Table of band gaps: crystals of space group Imm2

I computed the band gaps for 6 crystals of space group Imm2 with r2SCAN+D3(BJ)-ATM, using the unnamed plane-wave code, and collect the results in the following table. Before these calculations, I relaxed the crystal structures with r2SCAN+D3(BJ). Unlike the other columns, the mean atomic mass comes from the formula and not from any calculation.

```
crystal	mean atomic mass (u)	band gap (eV)
ReMo3S8	61	0.00
WMo3S8	61	1.01
WMo3Se8	92	1.00
NbMo3S8	53	0.00
AlBN2	16	2.93
TaMo3S8	60	0.00
```

In this table I find no clear relation between the band gap and the mean atomic mass. Nearly the same band gap does not mean the same mean atomic mass here: WMo3S8 has 1.01 eV and 61 u, WMo3Se8 has 1.00 eV and 92 u.